Minimum direct gap and ionisation energy of films with (11-20) faces that contain sulfur

For 8 films with (11-20) faces that contain sulfur, the minimum direct gap and ionisation energy were calculated with PBE, using CP2K, and the results are collected in the following table. Before the present calculations, all structures were relaxed with LDA.

```json
[
  {"crystal": "MgSnTeS(11-20)", "crystal structure": "R3m", "film": "18.3 Å", "minimum direct gap (eV)": 0.54, "ionisation energy (eV)": 4.108},
  {"crystal": "Cd5Te4S(11-20)", "crystal structure": "R3m", "film": "6.7 Å", "minimum direct gap (eV)": 1.67, "ionisation energy (eV)": 4.973},
  {"crystal": "MgSnSeS(11-20)", "crystal structure": "R3m", "film": "5.9 Å", "minimum direct gap (eV)": 1.96, "ionisation energy (eV)": 4.998},
  {"crystal": "CdHgTeS(11-20)", "crystal structure": "P3m1", "film": "8.7 Å", "minimum direct gap (eV)": 1.16, "ionisation energy (eV)": 5.356},
  {"crystal": "Zn5Se2S3(11-20)", "crystal structure": "R3m", "film": "5.7 Å", "minimum direct gap (eV)": 2.52, "ionisation energy (eV)": 5.885},
  {"crystal": "Zn3Cd2Se2S3(11-20)", "crystal structure": "R3m", "film": "5.9 Å", "minimum direct gap (eV)": 2.19, "ionisation energy (eV)": 5.911},
  {"crystal": "ZnS(11-20)", "crystal structure": "R3m", "film": "7.5 Å", "minimum direct gap (eV)": 2.81, "ionisation energy (eV)": 6.102},
  {"crystal": "Mg2SeS(11-20)", "crystal structure": "R3m", "film": "14.2 Å", "minimum direct gap (eV)": 2.90, "ionisation energy (eV)": 6.418}
]
```

The ionisation energy ranges from 4.108 eV for MgSnTeS(11-20) to 6.418 eV for Mg2SeS(11-20). A tendency can be seen in the table: a larger minimum direct gap mostly comes with a higher ionisation energy. Not every pair follows this pattern. For Cd5Te4S(11-20) the minimum direct gap is 1.67 eV and for CdHgTeS(11-20) it is 1.16 eV, so Cd5Te4S(11-20) has the larger minimum direct gap, yet the ionisation energy of Cd5Te4S(11-20), 4.973 eV, is lower than the 5.356 eV of CdHgTeS(11-20).